# Calculated density, Poisson's ratio and band gap of crystals of space group P6_3/mmc

Here we look at 14 crystals of space group P6_3/mmc. For each one, the table gives the density, Poisson's ratio and band gap, calculated with PBE using VASP 6.6.1.

```
crystal   density (g/cm³)  Poisson's ratio  band gap (eV)
TiGe                4.611            0.399           0.00
InCuSe2             5.056            0.399           0.00
Mg2In2O5            4.937            0.345           1.41
GaAuO2              9.882            0.340           0.00
AlAuS2              6.030            0.323           1.65
BaLiPdH3            4.691            0.313           1.28
K3P                 1.702            0.312           0.21
Zr2SN2              5.486            0.306           0.61
Sn                  5.367            0.255           0.00
Na3Sb               2.662            0.244           0.40
CsLiS               3.368            0.224           2.28
NaLiS               1.901            0.224           3.08
RbLiS               2.694            0.215           2.39
KLiS                1.859            0.209           2.72
```

There is a tendency here: a larger band gap usually goes along with a lower Poisson's ratio. Here is one case that does not fit: the band gap is 1.41 eV for Mg2In2O5 and 0.00 eV for Sn, while the Poisson's ratio is 0.345 for Mg2In2O5 and 0.255 for Sn, so Mg2In2O5 has the higher Poisson's ratio of the two. AlAuS2 and Na3Sb are another exception: AlAuS2 has the larger band gap (1.65 eV against 0.40 eV), yet its Poisson's ratio is higher than that of Na3Sb (0.323 against 0.244). The 5 crystals that contain lithium have a mean Poisson's ratio of 0.237. For the others, the mean is 0.325. For NaLiS 0.224, KLiS 0.209, RbLiS 0.215, CsLiS 0.224, where one element moves down its group and the rest stays the same, the Poisson's ratio does not follow a single direction. Keep in mind that band gaps calculated with PBE are usually smaller than measured ones.